We use UPET 0.3.1 to calculate, with PET-OMat-S, the Poisson's ratio and elastic constant C11 of 10 crystals that contain barium. The table collects the results.

| crystal | Poisson's ratio | C11 (GPa) |
|---|---|---|
| Ba2SrSi6 (P-3m1) | 0.221 | 109.2 |
| BaGa2B2 (I4/mmm) | 0.230 | 139.3 |
| BaZrO3 (cubic perovskite) | 0.243 | 284.5 |
| BaSe (rock salt) | 0.255 | 78.6 |
| Ba2Zr2Ge3O12 (R-3) | 0.321 | 218.6 |
| BaCoF6 (R-3m) | 0.333 | 66.6 |
| K3BaSe2Cl (P4/mmm) | 0.335 | 41.6 |
| BaCuSn3 (I4mm) | 0.342 | 61.3 |
| BaGa4Ag3 (P4/mmm) | 0.369 | 85.7 |
| BaTiCuH6 (F-43m) | 0.370 | 52.4 |

- On the whole, the crystals with the higher elastic constant C11 have the lower Poisson's ratio.
- BaZrO3 and Ba2SrSi6 break the tendency. The elastic constant C11 is higher for BaZrO3 (284.5 GPa, against 109.2 GPa), while the Poisson's ratio is higher for BaZrO3 (0.243, against 0.221).
- Of all entries, BaZrO3 shows the highest elastic constant C11 (284.5 GPa), while K3BaSe2Cl shows the lowest elastic constant C11 (41.6 GPa).